### Calculated minimum direct gap and electron affinity of films with (11-20) faces

Here we compare 14 films with (11-20) faces. For each one the table gives the minimum direct gap and electron affinity. The values come from r2SCAN calculations in GPAW. The crystal structures come from an earlier relaxation with PBEsol.

```
crystal,crystal structure,film,minimum direct gap (eV),electron affinity (eV)
Al2GaAsP2(11-20),P3m1,5.9 Å,0.732,5.079
SiGe2Sn(11-20),R3m,"6.2 Å, H-capped",1.678,3.245
AlGaAsN(11-20),P3m1,7.0 Å,1.324,3.766
Cd2AsCl(11-20),R3m,4.4 Å,2.563,3.544
GaAlN2(11-20),P3m1,7.9 Å,2.661,3.272
AlGaInP3(11-20),P3m1,7.9 Å,1.857,4.095
AlGa2AsP2(11-20),P3m1,7.8 Å,1.770,4.171
GaAs(11-20),wurtzite,8.0 Å,1.969,3.755
Ge(11-20),P6_3/mmc,"8.0 Å, H-capped",1.953,3.112
CdHgTeSe(11-20),R3m,4.5 Å,1.802,3.735
Na3YCl6(11-20),R-3,7.0 Å,5.354,2.097
CdPbTe2(11-20),R-3m,4.4 Å,1.698,3.753
GaAlAs2(11-20),R3m,16.0 Å,1.577,4.174
LiScS2(11-20),P-6m2,8.7 Å,1.988,3.367
```

The electron affinity and the minimum direct gap tend to move in opposite directions. A larger electron affinity usually goes with a smaller minimum direct gap. An exception is GaAs(11-20) against SiGe2Sn(11-20). Its electron affinity is larger (3.755 eV against 3.245 eV), yet its minimum direct gap is larger (1.969 eV against 1.678 eV). Cd2AsCl(11-20) and Ge(11-20) give one more counterexample. Here Cd2AsCl(11-20) has the larger electron affinity: 3.544 eV versus 3.112 eV. But the minimum direct gap of Cd2AsCl(11-20) is 2.563 eV, and that value is larger than the 1.953 eV of Ge(11-20). The minimum direct gap of Na3YCl6(11-20) is 5.354 eV. This is the largest value here. The smallest value belongs to Al2GaAsP2(11-20), at 0.732 eV.